### Calculated formation energy and minimum optical phonon frequency of crystals of space group Pmn2_1

In the table that follows, each of 8 crystals of space group Pmn2_1 is listed with its formation energy and minimum optical phonon frequency, as calculated in GPAW with PBEsol.

| crystal | formation energy (eV/atom) | min. optical phonon at Γ (cm⁻¹) |
|---|---|---|
| FeTeS | −0.42 | 127 |
| RuSbAs | −0.32 | 96 |
| Al2SbAs | −0.26 | 58 |
| GaInS2 | −0.57 | 52 |
| In2PN | 0.01 | 43 |
| GaInTeS | −0.38 | 43 |
| ScAlAsP | −0.72 | 34 |
| HgGeSe2 | −0.17 | 31 |

Of all the crystals in the table, In2PN has the highest formation energy, 0.01 eV/atom, and ScAlAsP the lowest, −0.72 eV/atom. Sorting the crystals by formation energy leaves the minimum optical phonon frequency scattered, so within this table the two are not clearly related.